What follows is a table of 6 point defects in crystals that contain germanium. The defect formation energy and maximum atomic spin moment in it were calculated at the LDA level with Quantum ESPRESSO 7.5.

\begin{tabular}{lrrrr}
\hline
crystal & crystal structure & defect & defect formation energy (eV) & max. spin moment of an atom (μB) \\
\hline
MgGeN2 & Pna2\_1 & N vacancy (site 1 of 2), cell of 31 atoms & 3.743 & 0.095 \\
Ge3N4 & P31c & N interstitial, cell of 29 atoms & 4.224 & 0.332 \\
Ge2SiN4 & Pm & Ge vacancy (site 3 of 4), cell of 27 atoms & 9.766 & 0.657 \\
Si3GeO8 & C2 & Si vacancy (site 2 of 2), cell of 23 atoms & 16.438 & 0.724 \\
GePbO4 & Pmn2\_1 & Ge vacancy, cell of 23 atoms & 11.800 & 0.727 \\
Si5GeN8 & I-4 & Si vacancy (site 1 of 2), cell of 27 atoms & 11.530 & 0.446 \\
\hline
\end{tabular}

The maximum atomic spin moment ranges from 0.095 μB for the N vacancy in MgGeN2 up to 0.727 μB for the Ge vacancy in GePbO4. Looking down the columns, crystals with a larger maximum atomic spin moment usually also show a higher defect formation energy. For the Ge vacancy in Ge2SiN4 and the Si vacancy in Si5GeN8, the maximum atomic spin moment is 0.657 μB and 0.446 μB, and the defect formation energy is 9.766 eV and 11.530 eV. Here the crystal with the larger maximum atomic spin moment has the lower defect formation energy, against the tendency. Averaged over the 3 crystals that contain silicon, the maximum atomic spin moment comes to 0.609 μB, compared with 0.385 μB for the remaining ones.

These are neutral defects, with energies given for exchange of atoms with the pure elements.